This table contains calculated density, mean nearest-neighbour distance and formation energy for 15 crystals of 5 elements. Method: PBE. Code: CP2K.

```json
[
  {"crystal": "ZrHfSiGeS8", "structure": "I-4", "density (g/cm³)": 4.473, "mean nearest-neighbour distance (Å)": 2.298, "formation energy (eV/atom)": -0.863},
  {"crystal": "AlGa2In3As3P3", "structure": "P31m", "density (g/cm³)": 4.540, "mean nearest-neighbour distance (Å)": 2.510, "formation energy (eV/atom)": -0.288},
  {"crystal": "TiWMoSnS8", "structure": "P-1", "density (g/cm³)": 4.565, "mean nearest-neighbour distance (Å)": 2.439, "formation energy (eV/atom)": -0.690},
  {"crystal": "Al2In2Sb2PN", "structure": "P3m1", "density (g/cm³)": 4.650, "mean nearest-neighbour distance (Å)": 2.352, "formation energy (eV/atom)": -0.072},
  {"crystal": "YAl2Ga4AsN8", "structure": "I-4m2", "density (g/cm³)": 4.913, "mean nearest-neighbour distance (Å)": 1.975, "formation energy (eV/atom)": -0.528},
  {"crystal": "Al4Tl4SbAs3P4", "structure": "P3m1", "density (g/cm³)": 5.416, "mean nearest-neighbour distance (Å)": 2.548, "formation energy (eV/atom)": -0.081},
  {"crystal": "ZrHfTiGeO8", "structure": "P2", "density (g/cm³)": 5.572, "mean nearest-neighbour distance (Å)": 1.950, "formation energy (eV/atom)": -2.837},
  {"crystal": "LaScTaNbO8", "structure": "I-4", "density (g/cm³)": 6.329, "mean nearest-neighbour distance (Å)": 1.961, "formation energy (eV/atom)": -3.097},
  {"crystal": "Cd4Hg4Te3Se4S", "structure": "Imm2", "density (g/cm³)": 6.360, "mean nearest-neighbour distance (Å)": 2.706, "formation energy (eV/atom)": -0.416},
  {"crystal": "Ti4Ni4Si2GeSn", "structure": "Pm", "density (g/cm³)": 6.485, "mean nearest-neighbour distance (Å)": 2.434, "formation energy (eV/atom)": -0.624},
  {"crystal": "Zr3HfNb2C3N3", "structure": "Pm", "density (g/cm³)": 8.224, "mean nearest-neighbour distance (Å)": 2.263, "formation energy (eV/atom)": -1.285},
  {"crystal": "Hf4TiTaNb2Si8", "structure": "Cmmm", "density (g/cm³)": 8.473, "mean nearest-neighbour distance (Å)": 2.633, "formation energy (eV/atom)": -0.419},
  {"crystal": "ZrHfTiCN2", "structure": "Amm2", "density (g/cm³)": 8.593, "mean nearest-neighbour distance (Å)": 2.225, "formation energy (eV/atom)": -1.539},
  {"crystal": "Zr3Hf2TiC2N4", "structure": "Amm2", "density (g/cm³)": 8.768, "mean nearest-neighbour distance (Å)": 2.250, "formation energy (eV/atom)": -1.546},
  {"crystal": "HfTa2NbGa2Co6", "structure": "P3m1", "density (g/cm³)": 11.543, "mean nearest-neighbour distance (Å)": 2.514, "formation energy (eV/atom)": -0.273}
]
```

The table shows a broad positive relation between mean nearest-neighbour distance and formation energy: a larger mean nearest-neighbour distance usually accompanies a higher formation energy. An exception is Hf4TiTaNb2Si8: its mean nearest-neighbour distance is larger than that of Al2In2Sb2PN (2.633 Å against 2.352 Å), yet its formation energy is lower (-0.419 eV/atom against -0.072 eV/atom). Crystals that contain phosphorus (3 in the table) average -0.147 eV/atom in formation energy, against -1.176 eV/atom for the others. Extremes of formation energy: maximum -0.072 eV/atom (Al2In2Sb2PN), minimum -3.097 eV/atom (LaScTaNbO8). Similar mean nearest-neighbour distance does not imply similar formation energy: YAl2Ga4AsN8 and ZrHfTiGeO8 have values of mean nearest-neighbour distance of 1.975 Å and 1.950 Å, yet values of formation energy of -0.528 eV/atom and -2.837 eV/atom.